Crystals with the wurtzite structure, with calculated Young's modulus, minimum optical phonon frequency, lattice parameter c and elastic constant C44

The following 10 crystals with the wurtzite structure were calculated with PET-OMat-S in UPET, and the table reports their Young's modulus, minimum optical phonon frequency, lattice parameter c and elastic constant C44.

```
crystal,Young's modulus (GPa),min. optical phonon at Γ (cm⁻¹),c (Å),C44 (GPa)
BN,837.2,456.35,4.2218,320.7
SiC,431.0,256.32,5.0715,152.7
SnC,217.4,103.61,5.8675,79.3
AlP,117.3,102.92,6.3735,39.2
MgS,48.0,86.95,6.4748,18.3
LiCl,24.2,75.45,6.2891,9.1
AlAs,100.9,73.11,6.6352,34.5
AlSb,70.4,50.12,7.2164,24.3
SiSn,85.4,45.38,7.0401,29.9
GaSb,67.9,39.82,7.2032,23.8
```

The minimum optical phonon frequencies and lattice parameters c broadly run against each other: where the minimum optical phonon frequency is higher, the lattice parameter c is mostly smaller. The trend does not hold for AlP and LiCl. Although the minimum optical phonon frequency of AlP is higher (102.92 cm⁻¹ compared with 75.45 cm⁻¹), its lattice parameter c of 6.3735 Å is larger than the 6.2891 Å of LiCl.